**Results for crystals of two elements: basal-plane phonon-limited resistivity at 300 K, product of resistivity and mean free path, basal-plane Drude plasma energy and Fermi velocity**

Each of the 13 crystals of two elements below is given with its basal-plane phonon-limited resistivity at 300 K, product of resistivity and mean free path, basal-plane Drude plasma energy and Fermi velocity. These were calculated with PBEsol in the unnamed code.

```
crystal           basal-plane phonon-limited resistivity at 300 K (μΩ cm)  resistivity × mean free path (×10⁻¹⁶ Ω m²)  basal-plane Drude plasma energy (eV)  mean Fermi velocity (×10⁵ m/s)
CuW (P4/mmm)                                                         10.0                                        5.98                                 8.181                             5.0
PdRu (P4/nmm)                                                         7.3                                        5.24                                 7.998                             4.6
PdPt2 (I4/mmm)                                                        8.9                                        4.04                                 7.721                             3.4
Au3Pt (P-6m2)                                                         3.9                                        9.04                                 7.490                             9.1
Rh3Mo (P-6m2)                                                        12.4                                        6.38                                 6.895                             3.6
NiCu2 (I4/mmm)                                                        2.9                                        6.73                                 6.413                             4.4
CuRh2 (I4/mmm)                                                       12.8                                        5.13                                 6.308                             3.2
TiS (P4/nmm)                                                         29.7                                        8.30                                 6.245                             3.5
AlNi (WC type)                                                        7.5                                       10.07                                 4.833                             6.2
Hf2Pd (I4/mmm)                                                       15.2                                       12.18                                 4.774                             4.9
V2Al (I4/mmm)                                                        20.4                                       10.57                                 4.688                             2.8
Zr3In (I4/mmm)                                                       37.7                                       12.25                                 4.310                             3.1
TiAs (NiAs type)                                                     51.7                                       13.11                                 3.004                             2.7
```

The basal-plane phonon-limited resistivity at 300 K is highest for TiAs (51.7 μΩ cm) and lowest for NiCu2 (2.9 μΩ cm). Most pairs of crystals follow one pattern. The one with the higher basal-plane phonon-limited resistivity at 300 K has the lower basal-plane Drude plasma energy. Not every pair fits. For CuW the basal-plane phonon-limited resistivity at 300 K is 10.0 μΩ cm, for NiCu2 it is 2.9 μΩ cm, so CuW has the higher basal-plane phonon-limited resistivity at 300 K. Its basal-plane Drude plasma energy, 8.181 eV, is still higher than that of NiCu2, 6.413 eV.